Here are the electron affinity, band gap and mean nearest-neighbour distance for 9 films with (110) faces. All values were calculated with r2SCAN+D3(BJ)-ATM, using the unnamed code.

\begin{tabular}{lrrrrr}
\hline
crystal & crystal structure & film & electron affinity (eV) & band gap (eV) & mean nearest-neighbour distance (Å) \\
\hline
K2NaAlF6(110) & Fm-3m & 11.5 Å & 1.451 & 6.42 & 2.02 \\
ZrO2(110) & P2\_1/c & 10.9 Å & 1.854 & 4.23 & 2.04 \\
ThSiO4(110) & I4\_1/amd & 5.0 Å & 2.692 & 4.37 & 1.75 \\
HfSiO4(110) & I4\_1/amd & 4.7 Å & 3.592 & 4.57 & 1.72 \\
CdGeAs2(110) & I-42d & 8.4 Å & 4.400 & 0.81 & 2.46 \\
Cs2PtBr6(110) & Fm-3m & 3.8 Å & 4.427 & 2.08 & 2.74 \\
ThCl4(110) & I4\_1/amd & 17.9 Å & 4.431 & 4.10 & 2.70 \\
GeO2(110) & rutile & 12.5 Å & 5.961 & 2.31 & 1.84 \\
BSbO4(110) & I4\_1/amd & 8.9 Å & 6.301 & 2.20 & 1.58 \\
\hline
\end{tabular}

Looking down the columns, the crystals with the larger electron affinity usually have the smaller band gap. Compare GeO2(110) and CdGeAs2(110): the electron affinity is larger for GeO2(110) (5.961 eV, against 4.400 eV), but the band gap is larger (2.31 eV, against 0.81 eV). With electron affinities of 4.400 eV and 4.431 eV, CdGeAs2(110) and ThCl4(110) hardly differ in this respect. In band gap, though, they are clearly apart: 0.81 eV for CdGeAs2(110) and 4.10 eV for ThCl4(110). Of all the crystals here, BSbO4(110) has the largest electron affinity (6.301 eV), while K2NaAlF6(110) has the smallest (1.451 eV).